# Change in volume per atom and distance to the site's neighbours of point defects in crystals that contain boron

This table covers 11 point defects in crystals that contain boron. For each, the change in volume per atom and distance to the site's neighbours were computed with LAK. VASP was used.

| crystal | crystal structure | defect | change in volume (%) | mean distance to neighbours (Å) |
|---|---|---|---|---|
| ScRh3B | Pm-3m | 25% Ti | -0.9 | 2.8773 |
| TaB2 | P6/mmm | W-doped, cell of 24 atoms | -0.6 | 2.4436 |
| Al2B3Sb5 | Imm2 | 20% Te | 1.3 | 2.3765 |
| ReB2 | P6_3/mmc | 25% Mo | 1.2 | 2.3249 |
| BAs | zinc blende | Bi-doped, cell of 54 atoms | 1.7 | 2.2818 |
| LaRh3B | Pm-3m | 25% O | 1.2 | 2.2454 |
| OsB2 | Pmmn | P-doped, cell of 24 atoms | 3.9 | 2.1088 |
| VB2 | P6/mmm | P-doped, cell of 24 atoms | 3.9 | 1.8621 |
| MoB2 | P6/mmm | O-doped, cell of 24 atoms | 2.1 | 1.8100 |
| MgSi2B2 | Pnnm | 12.5% N | -3.6 | 1.5758 |
| B4AsPN2 | P1 | 25% C | 1.0 | 1.5403 |

In this table, no clear relation is seen between distance to the site's neighbours and change in volume per atom. At the top of the range in distance to the site's neighbours stands ScRh3B with 25% Ti, with 2.8773 Å. At the bottom stands B4AsPN2 with 25% C, with 1.5403 Å.